# Table of density, minimum direct gap, elastic constant C11 and transverse speed of sound for crystals that contain sulfur

I ran r2SCAN calculations in GPAW for 7 crystals that contain sulfur, and the table collects their density, minimum direct gap, elastic constant C11 and transverse speed of sound.

| crystal | density (g/cm³) | minimum direct gap (eV) | C11 (GPa) | transverse speed of sound (km/s) |
|---|---|---|---|---|
| PbS (rock salt) | 7.48 | 0.635 | 140 | 2.083 |
| ZnHgS2 (P6_3mc) | 6.06 | 0.839 | 91 | 1.934 |
| Cd3Se2S (I-4m2) | 5.30 | 1.141 | 82 | 1.734 |
| Mg3HgSe2S2 (P3m1) | 4.05 | 1.609 | 79 | 2.061 |
| HgS (P3_221) | 7.75 | 1.793 | 32 | 1.263 |
| GeS2 (P3_121) | 3.24 | 2.301 | 46 | 2.267 |
| LaTlS2 (R-3m) | 5.76 | 2.870 | 82 | 1.979 |

I see a general tendency for a larger minimum direct gap to go with a lower elastic constant C11. LaTlS2 does not fit the trend. Compared with HgS, its minimum direct gap is larger (2.870 eV against 1.793 eV), while its elastic constant C11 is higher (82 GPa against 32 GPa). Elastic constant C11 ranges from 32 GPa for HgS up to 140 GPa for PbS.